**Computed outward shift of the neighbours and defect formation energy for a set of point defects in crystals that contain arsenic**

The table below lists the outward shift of the neighbours and defect formation energy of 8 point defects in crystals that contain arsenic. All values were calculated with PET-OMat-S in UPET.

| crystal | crystal structure | defect | mean outward shift of neighbours (Å) | defect formation energy (eV) |
|---|---|---|---|---|
| In2AsP | P-4m2 | As vacancy, cell of 31 atoms | -0.19 | 2.14 |
| Ga2SbAs | Pmm2 | Sb-on-As antisite (site 2 of 2), cell of 24 atoms | 0.12 | 0.40 |
| Ga3AsP2 | P3m1 | As-on-P antisite (site 1 of 2), cell of 24 atoms | 0.06 | 0.20 |
| Al3SbAs2 | I-4m2 | Al-on-Sb antisite, cell of 30 atoms | -0.07 | 2.18 |
| AlGa5As6 | P3m1 | Al-on-As antisite (site 2 of 6), cell of 36 atoms | 0.02 | 2.22 |
| B2AsN | P-4m2 | B vacancy, cell of 31 atoms | 0.37 | -1.63 |
| Al3As2P | P3m1 | P vacancy, cell of 53 atoms | -0.04 | 3.97 |
| Al5GaAs6 | C2/m | Ga-on-Al antisite (site 3 of 3), cell of 36 atoms | 0.04 | 0.49 |

There is a general tendency for the outward shift of the neighbours to be smaller where the defect formation energy is higher. The trend does not hold for the Al-on-As antisite in AlGa5As6 and the As vacancy in In2AsP. Although the defect formation energy of the Al-on-As antisite in AlGa5As6 is higher (2.22 eV compared with 2.14 eV), its outward shift of the neighbours of 0.02 Å is larger than the -0.19 Å of the As vacancy in In2AsP. The defects considered here are neutral, and their energies refer to atoms exchanged with the pure elements.